# Table of onset of strong absorption, refractive index at 589 nm and refractive index at 193 nm for crystals of four elements

Below are onset of strong absorption, refractive index at 589 nm and refractive index at 193 nm for 16 crystals of four elements. Every value is a calculated result. The calculations used r2SCAN (shifted to the G0W0@r2SCAN gap) and were run in VASP.

```
crystal,structure,onset of absorption above 10 per μm (eV),refractive index at 589 nm,refractive index at 193 nm
CuBSeS,I2_12_12_1,3.3,3.1,2.45
Li8GeSnO8,Amm2,6.4,1.6,1.99
Ca2ZrTiO6,P4/mmm,5.0,2.1,2.09
Ba2HfTiO6,P4/mmm,4.6,2.2,2.00
SrCaSn2O6,P4/mmm,5.8,1.9,2.14
MgBe3Ge4P8,C2,3.1,3.3,2.15
Sr2ZrTiO6,P4/mmm,4.9,2.1,1.94
LaScAl2O6,P-3m1,5.9,1.9,2.48
Ba2ZrHfO6,P4/mmm,5.9,2.0,2.67
Mg2InAgS4,I-42m,4.2,2.2,2.36
Mg2GaAgS4,I-42m,4.6,2.2,2.58
ZrTiPb2O6,P4/mmm,4.2,2.5,2.41
CuBSeS,P-4,3.3,3.0,2.47
SrCaZr2O6,P4/mmm,6.2,2.0,2.70
AlGa4In3N8,Pm,3.3,2.6,2.54
Ba2ZrTiO6,P4/mmm,4.5,2.2,2.08
```

- Of all crystals in the table, SrCaZr2O6 has the highest refractive index at 193 nm, with 2.70. Sr2ZrTiO6 has the lowest, with 1.94.
- Knowing the refractive index at 589 nm of a crystal in this table says little about its refractive index at 193 nm.
- Averaged over the 5 crystals that contain titanium, the refractive index at 193 nm is 2.10. Averaged over the others, it is 2.41.